**Computed minimum direct gap and formation energy of crystals that contain oxygen**

The table below lists the minimum direct gap and formation energy of 11 crystals that contain oxygen. All values were calculated with MS0 in VASP 6.6.1.

```
crystal   structure  minimum direct gap (eV)  formation energy (eV/atom)
YGaO3          R-3c                    4.586                       -2.87
LuGaO3         R-3c                    4.329                       -2.76
ScGaO3         R-3c                    4.295                       -2.72
TiGeO4        I-4m2                    3.218                       -2.52
TiSiO4        I-4m2                    2.971                       -2.97
CuScO2     P6_3/mmc                    2.534                       -2.55
Mg3Cd2O5       R-3m                    2.217                       -2.12
ScAuO2     P6_3/mmc                    2.074                       -2.39
RbScO2     P6_3/mmc                    1.818                       -2.62
Bi2SeO2      I4/mmm                    1.635                       -0.93
WMoO6          P4/n                    0.945                       -2.08
```

When the crystals were compared, those with a higher formation energy mostly had a smaller minimum direct gap. The trend was broken by LuGaO3 and TiSiO4: although the formation energy of LuGaO3 (-2.76 eV/atom) was higher than that of TiSiO4 (-2.97 eV/atom), its minimum direct gap (4.329 eV) was larger than that of TiSiO4 (2.971 eV). Another exception was TiGeO4 compared with RbScO2. With -2.52 eV/atom, TiGeO4 had the higher formation energy (against -2.62 eV/atom for RbScO2), yet we obtained a larger minimum direct gap for TiGeO4, 3.218 eV against 1.818 eV.